# Table of formation energy, band gap and mean nearest-neighbour distance: crystals of space group Pmm2

Below are formation energy, band gap and mean nearest-neighbour distance for 8 crystals of space group Pmm2. The values come from PW91 calculations run in GPAW. Mean atomic masses come from the formulas, not from the calculations. Calculated with PW91, band gaps are mostly smaller than measured.

| crystal | mean atomic mass (u) | formation energy (eV/atom) | band gap (eV) | mean nearest-neighbour distance (Å) |
|---|---|---|---|---|
| Al2AsP | 40.0 | -0.599 | 1.4 | 2.422 |
| KScSn2O6 | 41.7 | -2.014 | 1.6 | 2.087 |
| KScHf2O6 | 53.7 | -3.104 | 3.6 | 2.082 |
| Hf2TiNbSi8 | 60.2 | -0.483 | 0.0 | 2.550 |
| TiTa2NbSi8 | 60.6 | -0.340 | 0.0 | 2.528 |
| AlGaSbP | 62.4 | -0.304 | 0.3 | 2.491 |
| CdHgTeSe | 129.9 | -0.371 | 0.0 | 2.746 |
| CdPbTeSe | 131.5 | -0.388 | 0.5 | 2.817 |

Sorting by formation energy brings out an inverse trend. A higher formation energy generally means a smaller band gap. AlGaSbP and Hf2TiNbSi8 go against this. AlGaSbP has the higher formation energy (-0.304 eV/atom against -0.483 eV/atom), yet its band gap is larger: 0.3 eV against 0.0 eV.